**Crystals of space group P4/mmm: densities of states near the Fermi level**

The table listed the densities of states near the Fermi level of 7 crystals of space group P4/mmm, calculated with PBE in ABINIT 10.8.3. The crystal structures had been relaxed beforehand with PBEsol. The mean atomic mass came from the formula alone and needed no calculation.

```
crystal  DOS within 0.2 eV of the Fermi level (states/eV per atom)  mean atomic mass (u)
Al5PtW2                                                      0.529                  87.2
Ti3Ag5                                                       0.740                  85.4
HfNbCN                                                       0.344                  74.4
HfVN2                                                        0.660                  64.4
Ti3Zn5                                                       0.802                  58.8
ZrNbCN                                                       0.358                  52.5
TiNbCN                                                       0.364                  41.7
```

The density of states near the Fermi level of a crystal here gave no useful indication of its mean atomic mass. No crystal in the table exceeded Ti3Zn5 in density of states near the Fermi level, which came to 0.802 states/eV per atom, and none fell below HfNbCN, at 0.344 states/eV per atom.